## Minimum direct gap and mean nearest-neighbour distance for a set of crystals of three elements

Listed below are 14 crystals of three elements with their minimum direct gap and mean nearest-neighbour distance. These are calculated values, obtained with HSE06 in the unnamed plane-wave code.

```
crystal    structure  minimum direct gap (eV)  mean nearest-neighbour distance (Å)
Zn3Hg2Se5       Imm2                    1.096                               2.5096
WMoSe6          P4/n                    1.322                               2.3355
MgPb2S3        P-3m1                    1.382                               2.8193
Ga3In2P5         R3m                    1.635                               2.4099
CaWS4         I4_1/a                    1.789                               2.3167
MgZn2P2        P-3m1                    2.049                               2.4854
BaSr3O4        Pm-3m                    3.915                               2.6318
AlAgO2          R-3m                    4.188                               1.9658
BaTiO3           R-3                    5.288                               2.0372
MgTiO3           R3c                    5.385                               1.8823
Sc6TeO12         R-3                    5.571                               1.9910
YTaO4           C2/c                    5.912                               1.9573
MgZrF6           R-3                    9.217                               1.9903
BaMgF4        Cmc2_1                    9.229                               2.0846
```

The mean nearest-neighbour distance is largest for MgPb2S3 and smallest for MgTiO3, at 2.8193 Å and 1.8823 Å. The mean nearest-neighbour distance and the minimum direct gap tend to move in opposite directions: crystals with a larger mean nearest-neighbour distance mostly show a smaller minimum direct gap. For BaSr3O4 and WMoSe6 the tendency is reversed. The mean nearest-neighbour distance is 2.6318 Å for BaSr3O4 and 2.3355 Å for WMoSe6, while the minimum direct gap is 3.915 eV and 1.322 eV, so that the minimum direct gap of BaSr3O4 is larger despite its larger mean nearest-neighbour distance. Comparing BaMgF4 with AlAgO2 gives a further counterexample: the mean nearest-neighbour distance is 2.0846 Å for BaMgF4 and 1.9658 Å for AlAgO2, whereas the minimum direct gap is 9.229 eV for BaMgF4 and 4.188 eV for AlAgO2, so the minimum direct gap of BaMgF4 is larger despite its larger mean nearest-neighbour distance. The mean nearest-neighbour distance is 1.9658 Å for AlAgO2 and 1.9903 Å for MgZrF6, practically the same. The minimum direct gap, by contrast, is 4.188 eV and 9.217 eV respectively.